The table lists mean nearest-neighbour distance and minimum direct gap for 15 crystals that contain silicon, calculated with RPBE in SIESTA.

```
crystal               mean nearest-neighbour distance (Å)  minimum direct gap (eV)
SiO2 (C222_1)                                       1.639                     6.08
SiO2 (P3_121)                                       1.641                     6.00
Si3GeO8 (P3)                                        1.646                     4.47
HfSi2O6 (C222)                                      1.677                     5.40
SiO2 (I4_1/amd)                                     1.777                     6.02
Si3GeO8 (Cmmm)                                      1.803                     3.05
HfSi2GeO8 (Immm)                                    1.858                     1.74
SiC (zinc blende)                                   1.909                     4.57
HfSi3C4 (R3m)                                       1.943                     1.43
La3Si2N3O4 (Immm)                                   2.126                     1.44
Si3Sn (R3m)                                         2.453                     0.22
SiGe (zinc blende)                                  2.457                     1.13
SiSn (C2/c)                                         2.531                     0.28
Mg2Si (antifluorite)                                2.788                     1.84
Ca2Si (antifluorite)                                3.133                     1.00
```

A larger minimum direct gap is mostly accompanied by a smaller mean nearest-neighbour distance. Mg2Si and HfSi3C4 deviate from this tendency. Mg2Si has the larger minimum direct gap of the two (1.84 eV against 1.43 eV), yet its mean nearest-neighbour distance is larger than that of HfSi3C4 (2.788 Å against 1.943 Å).